The table lists the minimum optical phonon frequency, volume per atom and formation energy of 11 crystals of space group P4/mmm. All values were calculated with MACE-MPA-0 in MACE 0.3.16.

```
crystal     min. optical phonon at Γ (cm⁻¹)  volume per atom (Å³)  formation energy (eV/atom)
MnFe5Co4                               90.8                11.605                     −0.0155
Al2GaCo3                              139.4                11.701                     −0.5014
Fe5Co4Pt                               66.4                12.163                     −0.0630
CoNi2PtMo4                             86.2                13.648                     −0.0604
Cu2AgRu                               −48.9                13.972                      0.3146
Cu2AgIr                               −27.8                14.008                      0.1756
Rh2Pb2O5                             −189.2                14.149                     −0.8203
NbWGe4                                100.5                15.983                     −0.1165
V3Cd8Pd                                47.2                19.154                      0.1920
LiLaIn6                                48.7                25.535                     −0.3066
La6InCdC2                            −117.8                27.771                     −0.2817
```

Cu2AgRu has the highest formation energy in the table, 0.3146 eV/atom. Rh2Pb2O5 has the lowest formation energy, −0.8203 eV/atom. In this table, the formation energy says little about the volume per atom.

Read negative phonon frequencies as imaginary ones. They mean that the structure is not stable in the form listed.